Table of distance to the site's neighbours, change in volume per atom and substitution energy for cobalt-doped crystals that contain titanium

The distance to the site's neighbours, change in volume per atom and substitution energy given below were computed for 16 cobalt-doped crystals that contain titanium at the PET-OMat-S level, with UPET 0.3.1 used for all runs.

<table>
<tr><th>crystal</th><th>crystal structure</th><th>defect</th><th>mean distance to neighbours (Å)</th><th>change in volume (%)</th><th>substitution energy (eV)</th></tr>
<tr><td>Ti2VN3</td><td>I4/mmm</td><td>Co-doped, cell of 30 atoms</td><td>2.131</td><td>0.288</td><td>2.33</td></tr>
<tr><td>TiAs</td><td>NiAs type</td><td>Co-doped, −0.8% biaxial strain in the (0001) plane, cell of 36 atoms</td><td>2.496</td><td>-1.617</td><td>1.96</td></tr>
<tr><td>Ti3Ir</td><td>Pm-3n</td><td>Co-doped, cell of 32 atoms</td><td>2.777</td><td>-0.683</td><td>1.86</td></tr>
<tr><td>Ti2AlN</td><td>P6_3/mmc</td><td>Co-doped, cell of 32 atoms</td><td>2.885</td><td>-1.018</td><td>1.23</td></tr>
<tr><td>Ti2Al2RhIrRu2</td><td>I4mm</td><td>Co-doped, cell of 32 atoms</td><td>2.797</td><td>-0.737</td><td>1.01</td></tr>
<tr><td>TiPtGe</td><td>half-Heusler</td><td>Co-doped, cell of 24 atoms</td><td>2.475</td><td>-1.788</td><td>0.72</td></tr>
<tr><td>HfTiIr2Si4</td><td>Pm</td><td>Co-doped, cell of 32 atoms</td><td>2.573</td><td>-0.701</td><td>0.64</td></tr>
<tr><td>TiPt3</td><td>Cu3Au type</td><td>Co-doped, cell of 32 atoms</td><td>2.734</td><td>-0.981</td><td>0.54</td></tr>
<tr><td>Ti2AlPt2P</td><td>R3m</td><td>Co-doped, cell of 24 atoms</td><td>2.446</td><td>-2.286</td><td>0.39</td></tr>
<tr><td>Ti</td><td>hcp</td><td>Co-doped, cell of 36 atoms</td><td>2.848</td><td>-1.235</td><td>0.36</td></tr>
<tr><td>MgTiNi2Sb2</td><td>I-42d</td><td>Co-doped, cell of 24 atoms</td><td>2.576</td><td>-0.096</td><td>0.20</td></tr>
<tr><td>Ti5Ni4P4</td><td>I4/m</td><td>Co-doped, cell of 26 atoms</td><td>2.570</td><td>-0.092</td><td>0.19</td></tr>
<tr><td>ZrTi2PdSi4</td><td>Pm</td><td>Co-doped, cell of 32 atoms</td><td>2.464</td><td>-1.682</td><td>0.17</td></tr>
<tr><td>TiNiSi2</td><td>Pmmm</td><td>Co-doped, cell of 32 atoms</td><td>2.606</td><td>-0.066</td><td>0.12</td></tr>
<tr><td>TiNiSi4</td><td>R-3m</td><td>Co-doped, cell of 24 atoms</td><td>2.331</td><td>-0.451</td><td>-0.28</td></tr>
<tr><td>Ti2MnOs</td><td>Heusler</td><td>Co-doped, cell of 32 atoms</td><td>2.653</td><td>-0.234</td><td>-0.53</td></tr>
</table>

The largest change in volume per atom in the table is found for Co-doped Ti2VN3 (0.288 %), and the smallest change in volume per atom for Co-doped Ti2AlPt2P (-2.286 %). In this set of crystals, change in volume per atom and substitution energy do not appear to be related in any clear way.